**Density of states near the Fermi level and work function for a set of single layers**

We calculated density of states near the Fermi level and work function for 13 single layers with PBE. Quantum ESPRESSO 7.5 was used for all runs. The results are listed below. Before these calculations, all structures had been relaxed with PBEsol.

| crystal | DOS within 0.2 eV of the Fermi level (states/eV per atom) | work function (eV) |
|---|---|---|
| TiVS4 | 0.551 | 5.57 |
| Sc4CCl4O | 0.304 | 4.30 |
| TaCrS4 | 0.464 | 5.57 |
| ZrTe2 | 0.331 | 4.81 |
| NbFeSe4 | 0.254 | 4.69 |
| NbNiSe4 | 0.376 | 5.03 |
| WSeC | 0.306 | 4.01 |
| IrMoO4 | 0.425 | 6.47 |
| ReMoS4 | 0.495 | 4.47 |
| TaCrTe4 | 0.329 | 4.53 |
| HfNbSe4 | 0.412 | 4.98 |
| TaCrSe4 | 0.364 | 4.99 |
| PtWSe2S2 | 0.495 | 5.04 |

The density of states near the Fermi level and the work function tend to increase together in this table. Compare ReMoS4 with TaCrSe4. The density of states near the Fermi level is 0.495 states/eV per atom for ReMoS4 and 0.364 states/eV per atom for TaCrSe4. The work function is 4.47 eV for ReMoS4 and 4.99 eV for TaCrSe4, so ReMoS4 has the smaller work function despite its higher density of states near the Fermi level. IrMoO4 has the largest work function in the table, at 6.47 eV. WSeC has the smallest, at 4.01 eV.